**Crystals that contain zirconium: elastic constant C33, shear modulus and Poisson's ratio**

This table contains 14 crystals that contain zirconium. Their elastic constant C33, shear modulus and Poisson's ratio were not taken from experiment but calculated with r2SCAN in VASP 6.6.1.

| crystal | structure | C33 (GPa) | shear modulus (GPa) | Poisson's ratio |
|---|---|---|---|---|
| ZrSiSe | P4/nmm | 54.8 | 58.8 | 0.197 |
| ZrH2 | I4/mmm | 166.2 | 27.2 | 0.408 |
| ZrSiSe4 | I4_1/amd | 193.2 | 34.4 | 0.292 |
| ZrSiS | P4/nmm | 205.6 | 94.4 | 0.213 |
| ZrSe | WC type | 250.0 | 78.3 | 0.243 |
| Ba2ZrPbO6 | P4/mmm | 291.2 | 87.5 | 0.253 |
| Ba2ZrTiO6 | P4/mmm | 316.8 | 109.2 | 0.239 |
| BaZr2PbO6 | P4/mmm | 324.1 | 90.7 | 0.270 |
| MgZrN2 | P3m1 | 357.0 | 75.0 | 0.316 |
| Zr2PC | P4/mmm | 398.6 | 119.0 | 0.221 |
| Zr2BC | P4/mmm | 400.0 | 124.2 | 0.235 |
| ZrTiC2 | P4/mmm | 494.9 | 176.0 | 0.203 |
| ZrHfC2 | P4/mmm | 503.6 | 184.0 | 0.196 |
| ZrNbC2 | P-3m1 | 512.7 | 199.6 | 0.203 |

At the upper end of the range of elastic constant C33 lies ZrNbC2 with 512.7 GPa. At the lower end lies ZrSiSe with 54.8 GPa. Crystals with a higher shear modulus tend to have a higher elastic constant C33 as well. Against this tendency, the elastic constant C33 of ZrSiS (205.6 GPa) is lower than that of MgZrN2 (357.0 GPa), even though the shear modulus of ZrSiS (94.4 GPa) is higher than that of MgZrN2 (75.0 GPa).

Calculations of this kind do not show whether all of these crystals can be made. Some of them exist only on paper.